# Table: density, density of states near the Fermi level and volume per atom of crystals of three elements

This table covers 9 crystals of three elements. It shows density, density of states near the Fermi level and volume per atom. These were computed with r2SCAN, using VASP 6.6.1. Note on the mass column: it is taken from the formula, not from the calculations.

| crystal | density (g/cm³) | mean atomic mass (u) | DOS within 0.2 eV of the Fermi level (states/eV per atom) | volume per atom (Å³) |
|---|---|---|---|---|
| ScBC (P6_3/mmc) | 4.2 | 22.59 | 0.12 | 9.0 |
| TiTa3C4 (Cmmm) | 12.1 | 79.85 | 0.30 | 10.9 |
| TaVC (P3m1) | 10.9 | 81.30 | 0.32 | 12.4 |
| LiInO (P4/mmm) | 5.7 | 45.92 | 0.13 | 13.3 |
| TiTa4Ru5 (P4/mmm) | 13.7 | 127.70 | 0.82 | 15.5 |
| TiWSi (P3m1) | 9.0 | 86.60 | 0.47 | 16.0 |
| LaFe2Si2 (I4/mmm) | 6.3 | 61.35 | 0.57 | 16.2 |
| TmNiAs (half-Heusler) | 9.2 | 100.85 | 2.83 | 18.2 |
| La2Zn3Pt3 (Amm2) | 10.9 | 132.40 | 0.52 | 20.3 |

- TiTa4Ru5 has the highest density, at 13.7 g/cm³. ScBC has the lowest, at 4.2 g/cm³.
- Sort the crystals by density. The mean atomic mass then mostly rises along the list. So a higher density tends to go with a higher mean atomic mass.
- TiTa3C4 and TmNiAs are one exception. The density of TiTa3C4 is higher (12.1 g/cm³ against 9.2 g/cm³). But its mean atomic mass is lower (79.85 u against 100.85 u).
- The volume per atom of TmNiAs is 18.2 Å³. For TiTa3C4 it is 10.9 Å³. This is why TmNiAs is the less dense crystal, even with the heavier atoms. Density depends only on mass and volume per atom.
- For the 3 crystals that contain tantalum, the mean density comes to 12.2 g/cm³. For all other crystals, it comes to 7.5 g/cm³.